Table of maximum atomic spin moments for crystals of four elements

What follows is a table of maximum atomic spin moments for 6 crystals of four elements, computed with VASP at the BLYP+U level. The crystal structures used here had already been relaxed with PBEsol before these calculations were run. The mean atomic mass listed here follows from the formula and is therefore independent of the calculations.

```
crystal     structure  mean atomic mass (u)  max. spin moment of an atom (μB)
Li2Mn3CoO8        R3m                  26.1                             2.972
VNiAsO6            Cc                  31.2                             1.801
VMnCuO4          Cmcm                  33.3                             4.524
Ba2FeTeO6      P4/mmm                  55.4                             4.101
Ba2FeTeO6       Fm-3m                  55.4                             4.005
MnBiS2Cl         C2/m                  72.7                             4.594
```

Of all entries, MnBiS2Cl has the largest maximum atomic spin moment, at 4.594 μB, while VNiAsO6 has the smallest maximum atomic spin moment, at 1.801 μB. Across the table, crystals with a larger maximum atomic spin moment tend to have a higher mean atomic mass as well, although the trend is not strict. One departure from this trend is VMnCuO4: its maximum atomic spin moment of 4.524 μB is larger than that of Ba2FeTeO6 (Fm-3m) (4.005 μB), yet its mean atomic mass, 33.3 u, is lower than the 55.4 u of Ba2FeTeO6 (Fm-3m). The maximum atomic spin moment hardly separates VMnCuO4 (4.524 μB) from MnBiS2Cl (4.594 μB), while the mean atomic mass does: 33.3 u against 72.7 u.